How crystals of space group Cm compare in mean nearest-neighbour distance, shear modulus, formation energy and minimum optical phonon frequency

None of the numbers below were measured. The mean nearest-neighbour distance, shear modulus, formation energy and minimum optical phonon frequency of these 12 crystals of space group Cm were calculated with SevenNet-0 in SevenNet 0.13.0.

| crystal | mean nearest-neighbour distance (Å) | shear modulus (GPa) | formation energy (eV/atom) | min. optical phonon at Γ (cm⁻¹) |
|---|---|---|---|---|
| Zn5CdSe3S3 | 2.4090 | 23 | -0.73 | 53.88 |
| ZnAl4CdO8 | 1.9236 | 42 | -2.40 | 67.00 |
| Si3Ge8Sn3 | 2.4903 | 14 | 0.05 | 27.28 |
| Zn3Be3Se2S4 | 2.1963 | 35 | -0.85 | 86.79 |
| Hf8C3N3 | 2.2506 | 87 | -1.23 | 72.58 |
| Fe2CoNi | 2.4436 | 42 | -0.06 | 92.81 |
| Mg2Zn5O7 | 1.9973 | 40 | -1.81 | 86.99 |
| Mg2Al3InO8 | 1.9262 | 64 | -2.64 | 113.26 |
| Al3GaIn2N6 | 1.9539 | 84 | -0.74 | 92.86 |
| Al4GaB3Sb8 | 2.4329 | 17 | 0.17 | 41.87 |
| MnCoB | 2.0903 | 86 | -0.34 | 116.31 |
| Al2GaAsP2 | 2.3929 | 33 | -0.53 | 68.80 |

Of all the crystals here, Si3Ge8Sn3 has the largest mean nearest-neighbour distance (2.4903 Å) and ZnAl4CdO8 the smallest (1.9236 Å). Here mean nearest-neighbour distance and formation energy go hand in hand. Where the mean nearest-neighbour distance is larger, the formation energy is usually higher too. Compare Zn5CdSe3S3 with MnCoB. Zn5CdSe3S3 has a larger mean nearest-neighbour distance, 2.4090 Å against 2.0903 Å, and still its formation energy, at -0.73 eV/atom, is lower than that of MnCoB, at -0.34 eV/atom.